The lattice parameter a and density given here for 9 crystals of space group Pm-3m that contain carbon are results of TPSS calculations run in VASP 6.6.1.

| crystal | a (Å) | density (g/cm³) |
|---|---|---|
| Ca3TeC | 5.0307 | 3.389 |
| YC6 | 4.0934 | 3.897 |
| Ti3AlC | 4.1665 | 4.192 |
| Ti4CN3 | 4.2643 | 5.257 |
| Zr4CN3 | 4.6202 | 7.053 |
| In4CN3 | 4.7183 | 8.114 |
| TaNb3C4 | 4.4995 | 9.255 |
| Hf3TaC4 | 4.5904 | 13.124 |
| Hf4CN3 | 4.5539 | 13.504 |

In this set, the lattice parameter a does not follow the density in any clear way. Moving one element down its group gives no consistent change in the lattice parameter a: Ti4CN3 4.2643 Å, Zr4CN3 4.6202 Å, Hf4CN3 4.5539 Å.